For 7 films with (100) faces that contain oxygen, the table gives the electron affinity, ionisation energy and band gap. These values come from calculations with HSE06@PBE, carried out in GPAW. The structures used here were not relaxed with the same method. They had been relaxed earlier with PBEsol.

```
crystal       crystal structure    film  electron affinity (eV)  ionisation energy (eV)  band gap (eV)
ZrO2(100)              P4_2/nmc   5.4 Å                     1.5                     5.9           4.43
LiInO2(100)            I4_1/amd   6.5 Å                     3.4                     6.6           3.22
Li2GeO3(100)             Cmc2_1  14.4 Å                     2.0                     7.6           5.56
HfSnO4(100)                Cmmm  13.6 Å                     5.6                     8.8           3.15
SnSiO4(100)              Pmn2_1   5.9 Å                     5.8                     8.9           3.11
HfGeO4(100)               I-4m2   3.8 Å                     4.1                     9.1           4.97
GaPO4(100)                  I-4   7.4 Å                     4.9                     9.9           5.05
```

The largest electron affinity in the table belongs to SnSiO4(100), at 5.8 eV, and the smallest to ZrO2(100), at 1.5 eV. There is a tendency here: where the electron affinity is larger, the ionisation energy is mostly higher as well.

The tendency does not always hold. For HfSnO4(100) the electron affinity is 5.6 eV, for HfGeO4(100) it is 4.1 eV. The ionisation energy of HfSnO4(100) is 8.8 eV, which is lower than the 9.1 eV of HfGeO4(100). Another case runs against the tendency. SnSiO4(100) has a larger electron affinity than GaPO4(100), 5.8 eV compared with 4.9 eV, but its ionisation energy of 8.9 eV is lower than the 9.9 eV found for GaPO4(100).